## Results for crystals of space group P6_3/mmc: Poisson's ratio and Debye temperature

This page collects calculated Poisson's ratio and Debye temperature for 15 crystals of space group P6_3/mmc. The calculations used PET-OMat-S as implemented in UPET.

| crystal | Poisson's ratio | elastic Debye temperature (K) |
|---|---|---|
| YTi2N | 0.330 | 335 |
| Nb2BP | 0.213 | 619 |
| Pt2Bi3 | 0.396 | 140 |
| Nb4GeC3 | 0.256 | 593 |
| Hf4AlN3 | 0.242 | 436 |
| Li2S | 0.240 | 512 |
| Zr2RuC | 0.335 | 368 |
| TiAlAg | 0.282 | 389 |
| GaInO3 | 0.309 | 489 |
| ScInCu | 0.294 | 301 |
| La2Ir2I | 0.325 | 172 |
| BaMoS3 | 0.346 | 222 |
| Si | 0.220 | 635 |
| LiTi2 | 0.307 | 401 |
| GaN | 0.255 | 527 |

Crystals with a higher Debye temperature mostly have a lower Poisson's ratio. The tendency does not hold for GaInO3 and TiAlAg. With a Debye temperature of 489 K against 389 K, GaInO3 still has a Poisson's ratio of 0.309, which is higher than the 0.282 of TiAlAg. At the two ends of the Debye temperature range are Si, with 635 K, and Pt2Bi3, with 140 K.